### Computed maximum atomic spin moment and change in volume per atom of selected point defects in crystals that contain scandium

The table below lists the maximum atomic spin moment and change in volume per atom of 10 point defects in crystals that contain scandium, calculated with r2SCAN+D3(BJ) in the unnamed plane-wave code.

```
crystal       crystal structure                      defect  max. spin moment of an atom (μB)  change in volume (%)
ScAlIn2O6                 P-6m2   N-doped, cell of 30 atoms                               0.6                 0.563
Ba2ScTaO6                P4/mmm   N-doped, cell of 40 atoms                               0.5                 0.447
ScAlGa4N6                    Cm   C-doped, cell of 36 atoms                               0.5                 0.755
Sc2S3                      Fddd  Sb-doped, cell of 40 atoms                               0.4                 1.279
Sc2GaIn2N5                   Cm   C-doped, cell of 30 atoms                               0.4                 0.861
ScAlGa2In2N6                 Cm   C-doped, cell of 36 atoms                               0.4                 0.560
YScInN3                    I4mm  Si-doped, cell of 30 atoms                               0.3                 6.186
ScTaO4                     P2/c                    12.5% Hf                               0.2                 0.836
ScGaCu2O4                 P-3m1  Cd-doped, cell of 32 atoms                               0.1                 3.650
ScNbO4                     P2/c  Ca-doped, cell of 24 atoms                               0.1                 3.044
```

Among these crystals, Si-doped YScInN3 has the largest change in volume per atom, at 6.186 %, and N-doped Ba2ScTaO6 the smallest, at 0.447 %. The change in volume per atom and the maximum atomic spin moment tend to move in opposite directions: a larger change in volume per atom usually comes with a smaller maximum atomic spin moment. C-doped ScAlGa4N6 goes against this trend. Its change in volume per atom is larger than that of C-doped ScAlGa2In2N6, 0.755 % against 0.560 %. Yet its maximum atomic spin moment is larger, 0.5 μB against 0.4 μB. Among the 3 crystals that contain aluminium, the change in volume per atom averages 0.626 %, while the others average 2.329 %.